### Point defects in crystals that contain hafnium: calculated gap between filled and empty levels and maximum atomic spin moment

We consider 12 point defects in crystals that contain hafnium. Their gap between filled and empty levels and maximum atomic spin moment were calculated at the mBJ level with VASP and are listed in the table. Relaxation of the crystal structures had been carried out earlier, with r2SCAN.

```
crystal	crystal structure	defect	gap between filled and empty levels (eV)	max. spin moment of an atom (μB)
Hf2SiSnO8	I-4m2	V-doped, cell of 24 atoms	0.0	1.080
HfSn3O8	Pmmm	V-doped, cell of 24 atoms	2.4	0.887
HfSiO4	I4_1/amd	Na-doped, cell of 36 atoms	0.0	0.483
Zr2HfTiO8	I-42m	Zr vacancy, cell of 23 atoms	0.3	0.756
ZrHfTi2O8	Imm2	25% Al	0.1	0.338
HfGeO4	I4_1/a	P-doped, cell of 24 atoms	2.3	0.363
HfTiO4	P-42_1m	Cl-doped, cell of 24 atoms	0.2	0.741
HfO2	Pca2_1	Mg-doped, cell of 24 atoms	2.3	0.755
Ba2HfTiO6	Fm-3m	Fe-doped, cell of 40 atoms	0.0	3.621
HfSnO4	Pmn2_1	6.25% N	3.8	0.595
ZrHf3O8	Amm2	Nb-doped, cell of 24 atoms	1.2	0.911
ZrHfO4	Pc	6.25% N	2.8	0.551
```

Within this table, the gap between filled and empty levels and the maximum atomic spin moment show no clear relation.